# Computed band gaps for crystals that contain aluminium

Below are 8 crystals that contain aluminium with their band gaps, calculated with PBE using VASP. The crystal structures were relaxed beforehand with PBE+D3(BJ). Mean atomic masses were taken from the formulas rather than calculated.

```
crystal         structure  band gap (eV)  mean atomic mass (u)
AlB3Sb4             P-6m2           0.00                 68.31
Al4Te3Se3            P2/m           0.00                 72.76
AlB5P6               Amm2           0.00                 22.24
AlB3As4             P-6m2           0.54                 44.89
AlB3P4              P-6m2           0.71                 22.91
AlInSe2                Cm           1.16                 74.94
Al2Cu2Bi2S3Cl8     P6_3/m           1.24                 57.58
AlB3N4              P-6m2           3.38                 14.43
```

Along AlB3N4 3.38 eV, AlB3P4 0.71 eV, AlB3As4 0.54 eV, AlB3Sb4 0.00 eV, where only one element changes down its group, the band gap drops step by step. Knowing the band gap of a crystal in this table says little about its mean atomic mass.